The following values of band gaps for 6 crystals of space group Imm2 are calculated, not measured. The calculations used G0W0@PBE as implemented in VASP. The geometries come from an earlier relaxation with r2SCAN. No calculation is needed for the mean atomic mass, which is determined by the formula.

```
crystal    mean atomic mass (u)  band gap (eV)
YScAl2O6                  28.38           6.17
SrCaZr2O6                 40.61           5.33
SiGe2SnO8                 35.00           3.97
YScGaN3                   40.93           1.74
Al2GaSb3                  81.49           1.34
Si2Ge                     42.93           1.01
```

There is a broad tendency for the mean atomic mass to fall as the band gap rises, with some exceptions. Compare SrCaZr2O6 and SiGe2SnO8: the band gap is larger for SrCaZr2O6 (5.33 eV as opposed to 3.97 eV), yet the mean atomic mass of SrCaZr2O6 is higher, at 40.61 u against 35.00 u. The band gap ranges from 1.01 eV for Si2Ge to 6.17 eV for YScAl2O6.